## Calculated density and mean nearest-neighbour distance of crystals of space group I4/m that contain tellurium

We calculated the density and mean nearest-neighbour distance for 9 crystals of space group I4/m that contain tellurium and collected the results in the table below. The method was PET-OMat-S, and the program was UPET 0.3.1. Unlike the other columns, the mean atomic mass needed no calculation. We worked it out from the formula. Whether all of these crystals can be made was not something these calculations revealed. Some of them are found only on paper.

```
crystal      density (g/cm³)  mean atomic mass (u)  mean nearest-neighbour distance (Å)
Pb5TeS4                  7.4                   129                                 2.97
B2Te5                    5.4                    94                                 2.40
Ti5Te4                   6.3                    83                                 2.80
Sc5GeTe4                 5.4                    81                                 2.78
In6Te2SeS12              4.0                    67                                 2.54
Sr2PtTeO6                7.1                    59                                 2.18
WTeO6                    6.2                    51                                 1.92
Sr2PdTeO6                6.1                    51                                 2.12
Sr2NiTeO6                5.9                    46                                 2.10
```

- Looking down the mean nearest-neighbour distance column, we found the largest value for Pb5TeS4 (2.97 Å) and the smallest for WTeO6 (1.92 Å).
- As a rule, a larger mean nearest-neighbour distance went along with a higher mean atomic mass in this table. The rule was a tendency, and it had exceptions.
- Not all crystals followed this. Compared with B2Te5, Sc5GeTe4 had a larger mean nearest-neighbour distance, 2.78 Å against 2.40 Å, and still a lower mean atomic mass, 81 u against 94 u.